**Calculated density, lattice parameter a, minimum optical phonon frequency and maximum zone-centre phonon frequency without LO shift of crystals of space group P3_221**

The table below lists the density, lattice parameter a, minimum optical phonon frequency and maximum zone-centre phonon frequency without LO shift of 6 crystals of space group P3_221, which we calculate with PET-OMat-S+D3(BJ) in UPET.

```
crystal  density (g/cm³)   a (Å)  min. optical phonon at Γ (cm⁻¹)  max. phonon at Γ, no LO shift (cm⁻¹)
HgS                8.154  4.1549                               38                                320.38
HgSe               8.962  4.2698                               31                                208.90
Se                 5.185  4.1755                              114                                207.51
TeSe               6.073  4.2503                               42                                177.80
HgTe               8.952  4.5024                               27                                167.20
Te                 6.471  4.4178                               81                                135.23
```

Most crystals that have a larger lattice parameter a show a lower maximum zone-centre phonon frequency without LO shift. The tendency does not hold for HgSe and Se. With 4.2698 Å against 4.1755 Å, HgSe has the larger lattice parameter a, yet its maximum zone-centre phonon frequency without LO shift (208.90 cm⁻¹) is higher than that of Se (207.51 cm⁻¹). The 3 crystals that contain tellurium have a mean lattice parameter a of 4.3902 Å, the others one of 4.2001 Å. We see a steady rise of the lattice parameter a in the series HgS 4.1549 Å, HgSe 4.2698 Å, HgTe 4.5024 Å, in which one element moves down its group.